This memo covers 9 crystals of space group P2/c. For each, Grüneisen parameter, shear modulus and mean nearest-neighbour distance were calculated with PET-OMAD-S, using UPET.

<table>
<tr><th>crystal</th><th>Grüneisen parameter at 300 K</th><th>shear modulus (GPa)</th><th>mean nearest-neighbour distance (Å)</th></tr>
<tr><td>NbAlO4</td><td>1.09</td><td>81.62</td><td>1.893</td></tr>
<tr><td>NbGaO4</td><td>1.28</td><td>73.64</td><td>1.919</td></tr>
<tr><td>ScNbO4</td><td>0.74</td><td>60.74</td><td>1.942</td></tr>
<tr><td>ScTaO4</td><td>0.78</td><td>71.10</td><td>1.953</td></tr>
<tr><td>NbInO4</td><td>0.74</td><td>61.51</td><td>1.955</td></tr>
<tr><td>TaInO4</td><td>0.73</td><td>68.48</td><td>1.965</td></tr>
<tr><td>YTaO4</td><td>1.33</td><td>71.02</td><td>1.975</td></tr>
<tr><td>YTaS4</td><td>1.13</td><td>30.15</td><td>2.429</td></tr>
<tr><td>YTaSe4</td><td>1.11</td><td>23.01</td><td>2.558</td></tr>
</table>

Sorting by mean nearest-neighbour distance roughly reverses the order by shear modulus. A larger mean nearest-neighbour distance mostly means a lower shear modulus. An exception: YTaO4 has a larger mean nearest-neighbour distance than ScNbO4 (1.975 Å, 1.942 Å), but a higher shear modulus (71.02 GPa, 60.74 GPa).